# Table of mean nearest-neighbour distance, density and formation energy, crystals of space group Cmc2_1 that contain nitrogen

Calculated values of mean nearest-neighbour distance, density and formation energy for 12 crystals of space group Cmc2_1 that contain nitrogen follow. Method: PET-OMat-S. Program: UPET 0.3.1. The column of mean atomic mass comes from the chemical formula alone.

```
crystal  mean nearest-neighbour distance (Å)  density (g/cm³)  formation energy (eV/atom)  mean atomic mass (u)
B3P2N                                  1.717              3.1                     -0.4222                 18.06
LiSi2N3                                1.780              2.9                     -1.2054                 17.52
NaSi2N3                                1.838              3.1                     -1.0850                 20.20
YAl2N3                                 1.960              4.1                     -1.4818                 30.82
Sc2AlN3                                1.974              3.5                     -1.6449                 26.49
Mg2SbN3                                2.030              4.2                     -0.4238                 35.40
Ga3AsN2                                2.074              5.8                     -0.2832                 52.02
GaIn2N3                                2.075              6.5                     -0.1171                 56.90
Al3P2N                                 2.081              2.6                     -0.8001                 26.15
CrMo2N3                                2.102              8.3                     -0.5000                 47.65
Ga3P2N                                 2.123              4.6                     -0.3594                 47.52
Ga3As2N                                2.159              5.5                     -0.2789                 62.17
```

The highest formation energy belongs to GaIn2N3, at -0.1171 eV/atom. The lowest formation energy belongs to Sc2AlN3, at -1.6449 eV/atom. In most cases, the mean atomic mass is higher where the formation energy is higher. B3P2N has a higher formation energy than YAl2N3 (-0.4222 eV/atom against -1.4818 eV/atom). Its mean atomic mass is nevertheless lower: 18.06 u against 30.82 u.